Volume per atom, density and Poisson's ratio of crystals of space group Cm

This section reports calculated values of the volume per atom, density and Poisson's ratio for 10 crystals of space group Cm. All calculations were carried out in UPET at the PET-MAD-S 1.6+D3(BJ) level. These calculations do not establish that each of the crystals can be prepared, and some have so far been described only on paper.

\begin{tabular}{lrrr}
\hline
crystal & volume per atom (Å³) & density (g/cm³) & Poisson's ratio \\
\hline
Al5InAs2P4 & 21.828 & 3.32 & 0.268 \\
W4Te3Se5 & 22.605 & 9.26 & 0.241 \\
Ga4SbAs2P & 23.190 & 5.20 & 0.244 \\
AlIn2AsP2 & 24.368 & 4.47 & 0.289 \\
ZrHf3Se7S & 24.916 & 6.73 & 0.224 \\
AlGa4Sb3AsP & 25.349 & 5.09 & 0.251 \\
ZrSnSe3S & 25.413 & 5.22 & 0.256 \\
Mg5PbSe3S3 & 25.752 & 3.56 & 0.391 \\
BiSbSe3 & 27.904 & 6.76 & 0.262 \\
BiSb3Te5Se & 32.488 & 6.60 & 0.255 \\
\hline
\end{tabular}

Of all crystals listed, BiSb3Te5Se shows the largest volume per atom (32.488 Å³). At the other end of the range stands Al5InAs2P4, with 21.828 Å³. The volume per atom and the density do not appear to be related in any systematic way for these crystals. For reference, density equals mean atomic mass over volume per atom. When mass is expressed in u and volume in Å³, the factor 1.6605 converts the quotient to g/cm³.